Calculated change in volume per atom, substitution energy and gap between filled and empty levels for point defects in crystals that contain fluorine

The table below lists the change in volume per atom, substitution energy and gap between filled and empty levels of 10 point defects in crystals that contain fluorine, calculated with r2SCAN in VASP 6.6.1.

| crystal | crystal structure | defect | change in volume (%) | substitution energy (eV) | gap between filled and empty levels (eV) |
|---|---|---|---|---|---|
| LiAsF6 | R-3 | Sb-doped, cell of 32 atoms | 3.125 | −1.40 | 6.3 |
| InF3 | R-3c | Ga-doped, cell of 32 atoms | −3.415 | −0.24 | 5.0 |
| BaF2 | fluorite | Sr-doped, cell of 24 atoms | −2.268 | 0.01 | 7.2 |
| KMgF3 | cubic perovskite | Cs-doped, cell of 35 atoms | 2.475 | 0.80 | 8.3 |
| KIF4 | I4/mcm | S-doped, cell of 24 atoms | −2.718 | 0.95 | 2.5 |
| KBe2BO3F2 | R32 | Ba-doped, cell of 36 atoms | 4.787 | 1.05 | 0.0 |
| PbF2 | fluorite | Sb-doped, cell of 24 atoms | 2.455 | 2.81 | 1.5 |
| YScF6 | Fm-3m | Zr-doped, cell of 32 atoms | −1.062 | 3.40 | 0.0 |
| AlF3 | R-3c | O-doped, cell of 32 atoms | 0.157 | 3.76 | 2.2 |
| SrF2 | fluorite | Na-doped, cell of 24 atoms | −0.893 | 7.74 | 0.0 |

There is a general tendency for the gap between filled and empty levels to fall as the substitution energy rises, though not in every case. This does not hold for O-doped AlF3 and Ba-doped KBe2BO3F2. Although O-doped AlF3 has a higher substitution energy, 3.76 eV against 1.05 eV, its gap between filled and empty levels of 2.2 eV is larger than the 0.0 eV of Ba-doped KBe2BO3F2. Cs-doped KMgF3 and Sb-doped LiAsF6 go against the tendency as well: Cs-doped KMgF3 has the higher substitution energy (0.80 eV against −1.40 eV), yet its gap between filled and empty levels of 8.3 eV is larger than the 6.3 eV of Sb-doped LiAsF6. For these energies, the defects are taken as neutral, and any atoms added or removed are exchanged with the pure elements.